Point defects in crystals that contain germanium compared by change in volume per atom and distance to the site's neighbours

For 15 point defects in crystals that contain germanium, the change in volume per atom and distance to the site's neighbours given here were computed with SevenNet-l3i5, using SevenNet.

| crystal | crystal structure | defect | change in volume (%) | mean distance to neighbours (Å) |
|---|---|---|---|---|
| SiGe3 | P3m1 | Ga-doped, cell of 32 atoms | 0.64 | 2.475 |
| Si5Ge3 | Pm | B-doped, cell of 32 atoms | -3.09 | 2.066 |
| GeSnO4 | Cmmm | P-doped, cell of 24 atoms | 6.50 | 2.292 |
| Si2Ge | P-3m1 | Sb-doped, cell of 24 atoms | 1.81 | 2.615 |
| CdGeO3 | R-3 | 25% Sb | 9.95 | 2.748 |
| Ge | P6_3/mmc | 12.5% Ga | -0.03 | 2.487 |
| Zr6Co4Si5Ge | Cm | 8.33% V | -1.54 | 3.018 |
| Si7Ge9 | P3m1 | Sb-doped, cell of 48 atoms | 1.18 | 2.629 |
| GeN2 | Pa-3 | B-doped, cell of 24 atoms | 1.71 | 1.409 |
| GeTe | R3m | Ga-doped, cell of 32 atoms | -0.28 | 3.084 |
| Ge3N4 | P6_3/m | 4.17% Ni | 0.19 | 1.848 |
| Si5Ge6Sn | Pmm2 | B-doped, cell of 24 atoms | -3.62 | 2.111 |
| Si3GeC2 | Imm2 | 25% B | 0.94 | 1.998 |
| SiGe11 | P3m1 | Tl-doped, cell of 48 atoms | 1.49 | 2.670 |
| GeC | R3m | In-doped, cell of 30 atoms | 1.88 | 2.197 |

Of the crystals in the table, Ga-doped GeTe has the largest distance to the site's neighbours, at 3.084 Å, and B-doped GeN2 has the smallest, at 1.409 Å. Plotted against each other, the change in volume per atom and the distance to the site's neighbours of these crystals scatter without a clear trend.